# Results for crystals that contain rubidium: electronic permittivity and minimum direct gap

Listed below are the electronic permittivity and minimum direct gap of 12 crystals that contain rubidium. All values were calculated at the PBE level, with the unnamed code used throughout.

| crystal | structure | electronic relative permittivity | minimum direct gap (eV) |
|---|---|---|---|
| Rb2SiF6 | Fm-3m | 1.88 | 6.952 |
| Cs2RbF3 | I4/mmm | 2.22 | 5.395 |
| RbKCl2 | P4/mmm | 2.28 | 4.883 |
| RbCl | rock salt | 2.28 | 4.834 |
| Rb2BrF | P4/mbm | 2.40 | 3.587 |
| RbTlSnF6 | P3m1 | 2.45 | 4.996 |
| RbBr | rock salt | 2.46 | 4.190 |
| Cs2RbBr3 | I4/mmm | 2.49 | 4.208 |
| Rb3Na2Br5 | I4/mmm | 2.58 | 3.799 |
| RbI | rock salt | 2.71 | 3.776 |
| Rb2SnCl6 | Fm-3m | 2.72 | 2.526 |
| Rb2Se | antifluorite | 3.33 | 2.072 |

Among the crystals listed, the minimum direct gap is largest for Rb2SiF6, at 6.952 eV, and smallest for Rb2Se, at 2.072 eV. A larger minimum direct gap is, in most cases, accompanied by a lower electronic permittivity. Cs2RbBr3 goes against this: its minimum direct gap is larger than that of Rb2BrF (4.208 eV against 3.587 eV), yet its electronic permittivity is higher (2.49 against 2.40). In the series RbCl 4.834 eV, RbBr 4.190 eV, RbI 3.776 eV, where a single element is replaced by the next element down its group, the minimum direct gap falls at each step. A mean minimum direct gap of 5.232 eV is obtained for the 4 crystals that contain fluorine, compared with 3.786 eV for the rest.